# Density, volume per atom and formation energy of crystals that contain tin: calculated values

Below are 16 crystals that contain tin. Their density, volume per atom and formation energy were computed at the r2SCAN level with VASP. Note on the mass column: it comes from the formula alone, not from the calculations.

\begin{tabular}{lrrrrr}
\hline
crystal & structure & mean atomic mass (u) & density (g/cm³) & volume per atom (Å³) & formation energy (eV/atom) \\
\hline
Sn5Pb3 & C222 & 152 & 8.60 & 29.3 & 0.1104 \\
SrPtSn3 & I4mm & 128 & 8.07 & 26.3 & -0.6524 \\
SnC & WC type & 65 & 7.49 & 14.5 & 1.6358 \\
Cd3SnTe4 & I4/mmm & 121 & 6.92 & 29.0 & -0.3728 \\
GeSn & C2/m & 96 & 6.85 & 23.2 & 0.2496 \\
Ca2IrSnO6 & P4/mmm & 49 & 6.44 & 12.6 & -1.9853 \\
Cu2HgSnSe4 & I-42m & 95 & 6.40 & 24.7 & -0.3341 \\
Cu2SnTe3 & Imm2 & 105 & 6.06 & 28.7 & -0.1805 \\
CdSnPbS3 & Pm & 89 & 6.04 & 24.5 & -0.5805 \\
Ge2SnSe3 & Cm & 83 & 5.51 & 25.2 & -0.2444 \\
Ge5Sn3 & P-43m & 90 & 5.48 & 27.2 & 0.0441 \\
Ge3Sn & P6\_3mc & 84 & 5.41 & 25.8 & 0.0593 \\
Zn4SiSn3As8 & C2 & 78 & 5.30 & 24.4 & -0.2333 \\
MgSc2SnO6 & Imm2 & 33 & 4.55 & 12.0 & -2.9280 \\
K2GeSnCl6 & Pm & 48 & 2.66 & 30.1 & -1.5308 \\
Si22SnC & Amm2 & 31 & 2.64 & 19.6 & 0.0793 \\
\hline
\end{tabular}

Look at the column for the density. Its largest entry, 8.60 g/cm³, is that of Sn5Pb3. Its smallest entry, 2.64 g/cm³, is that of Si22SnC. Next we compare the mean atomic mass with the density. Crystals with a higher mean atomic mass mostly have a higher density as well. Cu2SnTe3 and SnC run against this tendency. Although Cu2SnTe3 has the higher mean atomic mass (105 u, compared with 65 u for SnC), its density of 6.06 g/cm³ is lower than the 7.49 g/cm³ of SnC. Compare Cu2SnTe3 with SnC. The atoms of Cu2SnTe3 are heavier, yet Cu2SnTe3 is the less dense crystal. Its volume per atom is 28.7 Å³, while that of SnC is 14.5 Å³. Since density is mass over volume per atom, the larger volume explains the result.